In what follows, 11 films that contain palladium are compared by their mean nearest-neighbour distance and surface energy, all calculated with EAM in LAMMPS 22 Jul 2025.

| crystal | crystal structure | film | mean nearest-neighbour distance (Å) | surface energy (J/m²) |
|---|---|---|---|---|
| Fe3Co3NiPd2(10-10) | P31m | 11.5 Å | 2.4945 | 1.90 |
| Au3Pd(100) | I4/mmm | 6.1 Å | 2.7643 | 1.15 |
| Fe3CoNiPd(010) | Amm2 | 5.6 Å | 2.5085 | 1.72 |
| Ta8Pd(100) | I4/mmm | 9.6 Å | 2.7835 | 2.54 |
| FeNiPd(010) | Imm2 | 5.3 Å | 2.5385 | 1.70 |
| FeCoPd2(110) | Pmmm | 4.4 Å | 2.5562 | 1.63 |
| AuPd3(111) | Cu3Au type | 9.1 Å | 2.7298 | 1.36 |
| FePd(11-20) | R-3m | 8.0 Å | 2.5811 | 1.81 |
| Pd3Pt2(001) | Immm | 13.9 Å | 2.6942 | 1.76 |
| AuPd(100) | P4/nmm | 4.3 Å | 2.6388 | 1.47 |
| Fe2CoPd(110) | P4/mmm | 7.6 Å | 2.4736 | 1.74 |

Across these crystals, the mean nearest-neighbour distance does not follow the surface energy in any evident way. The mean nearest-neighbour distance ranges from 2.4736 Å for Fe2CoPd(110) to 2.7835 Å for Ta8Pd(100).